### Calculated mean nearest-neighbour distance, band gap and lattice parameter c for crystals of space group R-3

For 8 crystals of space group R-3, mean nearest-neighbour distance, band gap and lattice parameter c were calculated with revTPSS using VASP. The results are listed below.

| crystal | mean nearest-neighbour distance (Å) | band gap (eV) | c (Å) |
|---|---|---|---|
| AlGaF6 | 1.8275 | 6.41 | 12.88 |
| Li2TaAsO6 | 1.8851 | 2.86 | 13.33 |
| Li2TaVO6 | 1.9167 | 1.45 | 13.57 |
| LiPtF6 | 1.9326 | 0.00 | 13.63 |
| LiTaO3 | 1.9614 | 4.48 | 14.30 |
| LiBiO3 | 2.1074 | 1.28 | 14.53 |
| Ba2TaBiO6 | 2.1900 | 2.53 | 14.76 |
| LaScB2S6 | 2.0064 | 2.09 | 20.22 |

Mean nearest-neighbour distance generally follows lattice parameter c: crystals whose lattice parameter c is larger mostly have a larger mean nearest-neighbour distance. LaScB2S6 and LiBiO3 do not fit this pattern. Lattice parameter c is larger for LaScB2S6 (20.22 Å against 14.53 Å), while its mean nearest-neighbour distance is smaller (2.0064 Å against 2.1074 Å).